# Table of crystals of two elements with basal-plane product of resistivity and mean free path and formation energy

The numbers below are calculated, not measured: basal-plane product of resistivity and mean free path and formation energy for 9 crystals of two elements, obtained with r2SCAN in the unnamed plane-wave code.

```
crystal	basal-plane product of resistivity and mean free path (×10⁻¹⁶ Ω m²)	formation energy (eV/atom)
Sc2O (I4_1/amd)	29.39	-2.17
LaN2 (I4/mmm)	12.55	-0.99
HfAu2 (I4/mmm)	17.75	-0.60
Hf2Au (I4/mmm)	19.39	-0.46
In3Rh2 (P-3m1)	9.27	-0.46
Ti3Pd2 (I4/mmm)	9.54	-0.42
CaCu5 (P6/mmm)	12.29	-0.11
TaNb (P4/nmm)	4.57	0.00
W2Mo (I4/mmm)	8.07	0.00
```

The largest basal-plane product of resistivity and mean free path in the table belongs to Sc2O (29.39 ×10⁻¹⁶ Ω m²). The smallest belongs to TaNb (4.57 ×10⁻¹⁶ Ω m²). On the whole, basal-plane product of resistivity and mean free path and formation energy move in opposite directions here. Where the basal-plane product of resistivity and mean free path is larger, the formation energy is usually lower. Hf2Au and LaN2 go against the trend. The basal-plane product of resistivity and mean free path is larger for Hf2Au (19.39 ×10⁻¹⁶ Ω m² versus 12.55 ×10⁻¹⁶ Ω m²), but the formation energy of Hf2Au (−0.46 eV/atom) is higher than that of LaN2 (−0.99 eV/atom). We see the same kind of exception with CaCu5 and In3Rh2. Although the basal-plane product of resistivity and mean free path of CaCu5 is larger (12.29 ×10⁻¹⁶ Ω m² against 9.27 ×10⁻¹⁶ Ω m²), its formation energy is higher: −0.11 eV/atom for CaCu5 versus −0.46 eV/atom for In3Rh2.